Here we report the density, formation energy and mean nearest-neighbour distance for 11 crystals that contain tungsten, all calculated with PBEsol using the unnamed code.

\begin{tabular}{lrrrr}
\hline
crystal & structure & density (g/cm³) & formation energy (eV/atom) & mean nearest-neighbour distance (Å) \\
\hline
CoW & CsCl type & 15.405 & 0.314 & 2.57 \\
Cr2PtW & Ama2 & 14.886 & -0.006 & 2.43 \\
Cr3Pt2W3 & R32 & 16.278 & -0.022 & 2.46 \\
TiNbAl12W2 & Pmmm & 5.697 & -0.282 & 2.68 \\
TaWMo2Si4Ge4 & Imm2 & 9.263 & -0.339 & 2.64 \\
W7MoN8 & Imm2 & 15.583 & -0.412 & 2.15 \\
W5Mo3N8 & C2/m & 13.812 & -0.468 & 2.15 \\
UWB4 & Cmmm & 12.564 & -0.512 & 1.98 \\
WMo7N8 & C2/m & 10.216 & -0.564 & 2.14 \\
ZrWMoN3 & Imm2 & 10.346 & -0.628 & 2.00 \\
ScWO4 & Cmmm & 7.049 & -2.694 & 1.97 \\
\hline
\end{tabular}

The table's largest mean nearest-neighbour distance belongs to TiNbAl12W2 (2.68 Å), its smallest to ScWO4 (1.97 Å). Crystals with a higher formation energy mostly have a larger mean nearest-neighbour distance as well. Compare Cr2PtW with TaWMo2Si4Ge4: Cr2PtW has a higher formation energy (-0.006 eV/atom against -0.339 eV/atom), and still its mean nearest-neighbour distance is smaller (2.43 Å against 2.64 Å). Calculations of this kind cannot tell whether every crystal here can be made. Some of them exist only on paper.